For 12 crystals that contain indium, the following table gives the mean nearest-neighbour distance and effective hole mass. These values come from calculations with PBEsol, carried out in VASP. Mean atomic mass is included for comparison, but it comes from the formula and not from the calculations.

```
crystal             mean nearest-neighbour distance (Å)  mean atomic mass (u)  hole mass (mₑ)
AlGa2In3P6 (Pm)                                   2.402                 58.06             0.2
Sc2In2P3F3 (C2)                                   2.258                 46.95             1.3
AlGa2InSb2AsP (Cm)                                2.486                 78.83             0.1
ScAlGa3InN6 (R3)                                  1.948                 40.00             0.5
Al2GaInP4 (Cm)                                    2.377                 45.30             0.3
ScAl2InN4 (Cm)                                    1.944                 33.72             1.3
YAlIn2N4 (I-4)                                    2.018                 50.19             2.2
InP (wurtzite)                                    2.543                 72.90             0.1
Al2InN3 (Cmc2_1)                                  1.931                 35.13             0.6
Cs2LiInCl4 (P4mm)                                 2.864                 66.17             2.9
Al2In3P5 (Cm)                                     2.442                 55.33             0.2
Y3Sc2InN6 (P3m1)                                  2.332                 46.29             0.4
```

The table suggests that the mean nearest-neighbour distance follows the mean atomic mass in the same direction, so that a higher mean atomic mass generally goes along with a larger mean nearest-neighbour distance. YAlIn2N4 and Al2GaInP4 run against this tendency. YAlIn2N4 has the higher mean atomic mass (50.19 u against 45.30 u), while its mean nearest-neighbour distance of 2.018 Å is smaller than the 2.377 Å of Al2GaInP4. The mean nearest-neighbour distance ranges from 1.931 Å for Al2InN3 up to 2.864 Å for Cs2LiInCl4, so these two crystals mark the smallest and the largest mean nearest-neighbour distance in the table.